**Calculated elastic constant C44, formation energy and lattice parameter a of crystals of space group P3m1**

Listed below are the elastic constant C44, formation energy and lattice parameter a of 7 crystals of space group P3m1, each of them calculated at the PBE+D4 level with CP2K 2026.2.

| crystal | C44 (GPa) | formation energy (eV/atom) | a (Å) |
|---|---|---|---|
| AlBBiAs | 34.57 | 0.23 | 3.9161 |
| In3SbP2 | 21.32 | -0.11 | 4.3236 |
| AlIn2Sb2P | 21.17 | -0.12 | 4.3882 |
| Al2SbAs | 26.98 | -0.22 | 4.1716 |
| In4TeSe2S | 9.61 | -0.46 | 4.0785 |
| Al4TeSe2S | 9.68 | -0.62 | 3.7776 |
| Zn3HgSe2S2 | 20.40 | -0.63 | 3.9968 |

There is a general tendency for the elastic constant C44 to increase along with the formation energy: a higher formation energy usually goes together with a higher elastic constant C44. An exception can be seen in In4TeSe2S compared with Zn3HgSe2S2, since In4TeSe2S has a higher formation energy (-0.46 eV/atom as opposed to -0.63 eV/atom) but a lower elastic constant C44 (9.61 GPa as opposed to 20.40 GPa).